### Band gaps for crystals of two elements

The table holds calculated band gaps. It covers 13 crystals of two elements. The method is PBEsol+D3(BJ), and the program is GPAW. The crystal structures were relaxed with r2SCAN+D3(BJ) before these calculations. The column of mean atomic mass comes from the chemical formula alone.

```json
[
  {"crystal": "ZnTe", "structure": "R-3m", "mean atomic mass (u)": 96, "band gap (eV)": 0.869},
  {"crystal": "AuBr", "structure": "P4_2/ncm", "mean atomic mass (u)": 138, "band gap (eV)": 1.489},
  {"crystal": "PI3", "structure": "R-3", "mean atomic mass (u)": 103, "band gap (eV)": 1.898},
  {"crystal": "BeSe", "structure": "zinc blende", "mean atomic mass (u)": 44, "band gap (eV)": 3.585},
  {"crystal": "InSe", "structure": "C2/m", "mean atomic mass (u)": 97, "band gap (eV)": 0.925},
  {"crystal": "BeSe", "structure": "wurtzite", "mean atomic mass (u)": 44, "band gap (eV)": 4.096},
  {"crystal": "AsS", "structure": "wurtzite", "mean atomic mass (u)": 53, "band gap (eV)": 0.000},
  {"crystal": "BiBr3", "structure": "C2/m", "mean atomic mass (u)": 112, "band gap (eV)": 2.611},
  {"crystal": "AgF2", "structure": "Pbca", "mean atomic mass (u)": 49, "band gap (eV)": 0.000},
  {"crystal": "GaSe", "structure": "R3m", "mean atomic mass (u)": 74, "band gap (eV)": 0.872},
  {"crystal": "BeBr2", "structure": "Ibam", "mean atomic mass (u)": 56, "band gap (eV)": 5.234},
  {"crystal": "AsS", "structure": "C2/c", "mean atomic mass (u)": 53, "band gap (eV)": 1.609},
  {"crystal": "AsS", "structure": "zinc blende", "mean atomic mass (u)": 53, "band gap (eV)": 0.000}
]
```

For the 3 crystals that contain beryllium, the band gap averages 4.305 eV. For all others it averages 1.027 eV. Knowing the band gap of a crystal here says little about its mean atomic mass. With PBEsol+D3(BJ), calculated band gaps typically fall short of measured ones.